## Crystals of three elements and their minimum optical phonon frequency, elastic constant C44 and elastic constant C11

We have now calculated the minimum optical phonon frequency, elastic constant C44 and elastic constant C11 for 9 crystals of three elements, using MACE-MPA-0 in MACE, and the results are collected in the table.

```
crystal,structure,min. optical phonon at Γ (cm⁻¹),C44 (GPa),C11 (GPa)
MoSiN2,R-3m,-43.39,71.00,542.43
Co2CuRu,P-6m2,91.72,71.97,329.68
ZrRu2Mo,P4/mmm,46.06,39.30,325.92
InPt2Ir,P4/mmm,77.60,96.08,273.83
HgPd3C,Pm-3m,-100.95,30.77,184.40
SrCaO2,P-6m2,133.74,26.42,175.27
TiAlNi,P3m1,81.52,29.21,146.55
Al5P3N2,R3m,70.21,38.27,145.26
KInS2,I4/mcm,64.40,9.18,40.50
```

Where the elastic constant C44 is higher, the elastic constant C11 is usually higher too. Compare InPt2Ir with MoSiN2. The elastic constant C44 is higher for InPt2Ir (96.08 GPa against 71.00 GPa), but the elastic constant C11 of InPt2Ir is lower (273.83 GPa against 542.43 GPa). A further exception is Al5P3N2 compared with SrCaO2. Although the elastic constant C44 of Al5P3N2 is higher (38.27 GPa versus 26.42 GPa), its elastic constant C11 is lower (145.26 GPa versus 175.27 GPa). MoSiN2 and Co2CuRu have almost the same elastic constant C44 (71.00 GPa and 71.97 GPa), but their elastic constant C11 differs clearly, 542.43 GPa against 329.68 GPa. The elastic constant C11 is highest for MoSiN2 and lowest for KInS2, with values of 542.43 GPa and 40.50 GPa.

The phonon frequencies below follow the usual convention, with imaginary frequencies listed as negative numbers. A structure with any of these is not stable in this form.